**Computed maximum atomic spin moment, work function and density of states near the Fermi level of films that contain lead**

Using the unnamed code with PBEsol, the maximum atomic spin moment, work function and density of states near the Fermi level were calculated for 6 films that contain lead, and the table below presents them side by side.

```
crystal	crystal structure	film	max. spin moment of an atom (μB)	work function (eV)	DOS within 0.2 eV of the Fermi level (states/eV per atom)
Fe4Sn3Pb(10-11)	–	8 Å, Pb at the surface	2.380	4.2	0.94
PaPbSb(100)	–	9 Å, Pb at the surface	0.777	3.9	2.00
Ti3Mn3Rh3Ge2Pb(110)	–	13 Å, Pb at the surface	2.602	4.1	0.60
Co3Ru3Si3Ge2Pb(100)	–	14 Å, Pb at the surface	0.597	3.9	0.60
FeRu2Pb(110)	Heusler	8.8 Å	2.886	4.5	1.17
SrVPbO4(001)	–	13 Å, Pb at the surface	0.557	2.8	0.40
```

- The two ends of the table in maximum atomic spin moment are FeRu2Pb(110), with 2.886 μB, and SrVPbO4(001), with 0.557 μB, the former having the largest maximum atomic spin moment and the latter the smallest maximum atomic spin moment.
- If we order the crystals by work function, we see that those with a larger work function mostly also have a larger maximum atomic spin moment, though not in every case.
- Compare Fe4Sn3Pb(10-11) with Ti3Mn3Rh3Ge2Pb(110): Fe4Sn3Pb(10-11) has the larger work function, 4.2 eV against 4.1 eV, while its maximum atomic spin moment of 2.380 μB is smaller than the 2.602 μB of Ti3Mn3Rh3Ge2Pb(110).